Computed elastic constant C44 and Young's modulus of crystals with the rock-salt structure

Here you will find calculated values of the elastic constant C44 and Young's modulus for 11 crystals with the rock-salt structure. The calculations were done with LDA in SIESTA. Please keep in mind that the mean atomic mass follows from the formula alone and did not come out of the calculations.

```json
[
  {"crystal": "InSb", "C44 (GPa)": 8.15, "mean atomic mass (u)": 118.29, "Young's modulus (GPa)": 53},
  {"crystal": "ZnTe", "C44 (GPa)": 18.60, "mean atomic mass (u)": 96.49, "Young's modulus (GPa)": 72},
  {"crystal": "PbTe", "C44 (GPa)": 15.69, "mean atomic mass (u)": 167.40, "Young's modulus (GPa)": 73},
  {"crystal": "HgSe", "C44 (GPa)": 18.23, "mean atomic mass (u)": 139.78, "Young's modulus (GPa)": 77},
  {"crystal": "YSe", "C44 (GPa)": 14.86, "mean atomic mass (u)": 83.94, "Young's modulus (GPa)": 100},
  {"crystal": "YSb", "C44 (GPa)": 25.16, "mean atomic mass (u)": 105.33, "Young's modulus (GPa)": 104},
  {"crystal": "InP", "C44 (GPa)": 29.28, "mean atomic mass (u)": 72.90, "Young's modulus (GPa)": 107},
  {"crystal": "YP", "C44 (GPa)": 47.26, "mean atomic mass (u)": 59.94, "Young's modulus (GPa)": 160},
  {"crystal": "TiP", "C44 (GPa)": 61.65, "mean atomic mass (u)": 39.42, "Young's modulus (GPa)": 232},
  {"crystal": "ZrN", "C44 (GPa)": 125.37, "mean atomic mass (u)": 52.62, "Young's modulus (GPa)": 414},
  {"crystal": "AlN", "C44 (GPa)": 333.65, "mean atomic mass (u)": 20.49, "Young's modulus (GPa)": 575}
]
```

- The Young's modulus ranges from 53 GPa for InSb to 575 GPa for AlN.
- Crystals with a higher Young's modulus mostly have a higher elastic constant C44 as well, though not in every case.
- Not every pair follows the trend. YSe, whose Young's modulus is higher than that of ZnTe (100 GPa versus 72 GPa), has an elastic constant C44 of 14.86 GPa, which is lower than the 18.60 GPa found for ZnTe.